**Minimum direct gaps of crystals that contain tin from calculation**

The table below collects the calculated minimum direct gaps of 15 crystals that contain tin, obtained with r2SCAN in GPAW. The mean atomic mass is given by the chemical formula alone and was not calculated.

| crystal | structure | mean atomic mass (u) | minimum direct gap (eV) |
|---|---|---|---|
| Nb2SnO6 | P-3m1 | 44.50 | 1.5 |
| ZnSnO2 | I4_1/amd | 54.02 | 0.3 |
| SiSn3O8 | C2/m | 42.68 | 2.2 |
| Rb2SnAs2 | Ibam | 87.90 | 1.4 |
| CdSnO3 | R3m | 55.82 | 0.2 |
| HfSnO4 | P-42_1m | 60.20 | 3.4 |
| Sn3N4 | P31c | 58.88 | 0.7 |
| Sr2TiSnO6 | I4/m | 43.78 | 3.6 |
| CdGe2SnN4 | Cm | 54.05 | 1.0 |
| Hf3SnO8 | P-4m2 | 65.18 | 3.4 |
| ZnSn2Pb3S6 | P4mm | 93.06 | 0.4 |
| Si5Sn | Imm2 | 43.19 | 0.8 |
| SiGe4SnN8 | Pm | 39.24 | 2.4 |
| SnPbI2F2 | P4mm | 102.95 | 2.2 |
| CdMoSnO6 | P312 | 47.01 | 2.5 |

No clear connection between the mean atomic mass and the minimum direct gap appears in these data. The minimum direct gap ranges from 0.2 eV for CdSnO3 to 3.6 eV for Sr2TiSnO6.